**Table of formation energy and density for crystals that contain silicon**

This table gives formation energy and density for 11 crystals that contain silicon. The values are not measured. They were calculated with r2SCAN, using VASP 6.6.1. The mean atomic mass in the table is not a result of the calculations. It follows directly from the chemical formula.

```
crystal              formation energy (eV/atom)  density (g/cm³)  mean atomic mass (u)
Si7GeC8 (F-43m)                         -0.2719            3.604                 22.83
Mg3Ti2ZnSi2O12 (P1)                     -2.9819            3.673                 24.11
Be2SiGeAsP3 (P1)                        -0.3613            3.378                 35.82
Si6GeSn (P-42m)                          0.0821            3.391                 44.98
Si2PbC3 (P3m1)                           0.4647            6.488                 49.90
Zr2HfSiC4 (P3m1)                        -0.3383            6.119                 54.63
NbSi (NiAs type)                        -0.3200            6.258                 60.50
NiPdSi (P-62m)                          -0.6136            8.585                 64.40
Ni3Pd2IrSi3 (Amm2)                      -0.5897            9.872                 73.93
ScAuSi (P-6m2)                          -0.8161            8.438                 90.00
Pd3Pt2Si3Ge2 (P3m1)                     -0.1874            9.234                 93.89
```

The table shows a tendency for the density to increase with the mean atomic mass. Some crystals do not fit this tendency. The tendency does not hold for Be2SiGeAsP3 and Si7GeC8. For Be2SiGeAsP3, the mean atomic mass is 35.82 u and the density is 3.378 g/cm³. For Si7GeC8, they are 22.83 u and 3.604 g/cm³. So Be2SiGeAsP3 has the higher mean atomic mass but the lower density.

Compare the two quantities that make up density. The mean atomic mass is larger for Be2SiGeAsP3, which on its own would raise its density. The volume per atom, 17.610 Å³ for Be2SiGeAsP3 against 10.519 Å³ for Si7GeC8, is also larger, and this effect is stronger. That is why Be2SiGeAsP3 is the less dense of the two. Among these crystals, the density ranges from 3.378 g/cm³ for Be2SiGeAsP3 to 9.872 g/cm³ for Ni3Pd2IrSi3.